### Crystals of space group Pm-3m that contain phosphorus and their Debye temperature and lattice parameter a

This table covers 11 crystals of space group Pm-3m that contain phosphorus. Their Debye temperature and lattice parameter a were calculated with PBEsol using VASP.

| crystal | elastic Debye temperature (K) | a (Å) |
|---|---|---|
| Al4PN3 | 993 | 4.366 |
| Al4P3N | 657 | 4.850 |
| Sc4SbP3 | 453 | 5.411 |
| Ca3PCl3 | 388 | 5.626 |
| La4P3S | 332 | 5.933 |
| Ca3GeP | 324 | 5.324 |
| La4P3Se | 317 | 5.983 |
| La4P3Te | 298 | 6.088 |
| La4SbP3 | 293 | 6.108 |
| Sr3PCl3 | 290 | 5.959 |
| La3AlP | 253 | 5.507 |

In most cases, a crystal whose lattice parameter a is larger has a lower Debye temperature. Compared with La3AlP, La4P3Se has a larger lattice parameter a, 5.983 Å against 5.507 Å. Even so, its Debye temperature of 317 K is higher than that of La3AlP, 253 K. Down one group of the periodic table, with only one element changed, the lattice parameter a rises at each step: La4P3S 5.933 Å, La4P3Se 5.983 Å, La4P3Te 6.088 Å.